## Data on crystals with the Heusler structure that contain nickel: density, lattice parameter a and elastic constant C11

Listed here are 7 crystals with the Heusler structure that contain nickel together with their density, lattice parameter a and elastic constant C11, which were computed with PET-OMAD-S using UPET 0.3.1.

| crystal | density (g/cm³) | a (Å) | C11 (GPa) |
|---|---|---|---|
| TaGaNi2 | 11.873 | 5.9050 | 209.3 |
| Ni2AgSn | 10.168 | 6.0794 | 159.8 |
| LiNi2Sn | 7.796 | 5.9161 | 112.5 |
| TaInNi2 | 12.098 | 6.0987 | 219.1 |
| ZrInNi2 | 8.880 | 6.2311 | 191.2 |
| ScNi2Sn | 7.935 | 6.1734 | 176.9 |
| HfAlNi2 | 9.807 | 6.0247 | 213.3 |

In general, a higher elastic constant C11 goes along with a higher density in this set. ZrInNi2 and Ni2AgSn go against this: ZrInNi2 has the higher elastic constant C11 of the two (191.2 GPa against 159.8 GPa), yet its density is lower (8.880 g/cm³ against 10.168 g/cm³). For the 3 crystals that contain tin, the mean elastic constant C11 comes to 149.7 GPa, and for the others to 208.2 GPa. The elastic constant C11 is highest for TaInNi2, at 219.1 GPa, and lowest for LiNi2Sn, at 112.5 GPa.